For 13 crystals that contain zirconium, the Debye temperature and elastic constant C13 were calculated with r2SCAN, using VASP 6.6.1. The results are given in the table below. The mean atomic mass in the table is not a result of the calculations. It follows directly from the formula.

```
crystal,elastic Debye temperature (K),C13 (GPa),mean atomic mass (u)
ZrTaCN (P4/mmm),614.0,123.06,75
ZrSiSe (P4/nmm),392.5,64.47,66
Zr2BC (P4/mmm),617.3,90.94,51
Zr2PC (P4/mmm),589.0,64.20,56
ZrCdCu2Se4 (I-42m),184.5,54.80,81
ZrSiSe4 (I4_1/amd),303.6,49.55,73
Ba2ZrTiO6 (P4mm),547.5,86.46,51
ZrCo2Si2 (I4/mmm),605.1,124.19,53
ZrMoCN (P4/mmm),687.7,108.89,53
ZrCrN2 (P4/mmm),724.5,124.41,43
BaSrZr2O6 (P4/mmm),560.3,81.20,50
ZrSiS4 (I4_1/amd),441.6,62.02,41
ZrNbC2 (P-3m1),757.1,149.84,52
```

Of the crystals in the table, ZrNbC2 has the highest elastic constant C13, at 149.84 GPa, and ZrSiSe4 has the lowest, at 49.55 GPa. In most cases, a higher Debye temperature goes together with a higher elastic constant C13.

Compare Zr2BC and ZrCo2Si2: the Debye temperature is higher for Zr2BC (617.3 K as opposed to 605.1 K), yet the elastic constant C13 of Zr2BC is lower, at 90.94 GPa against 124.19 GPa. Splitting the table by whether the crystals contain selenium gives 3 crystals with a mean elastic constant C13 of 56.27 GPa, and a mean of 101.52 GPa for the rest.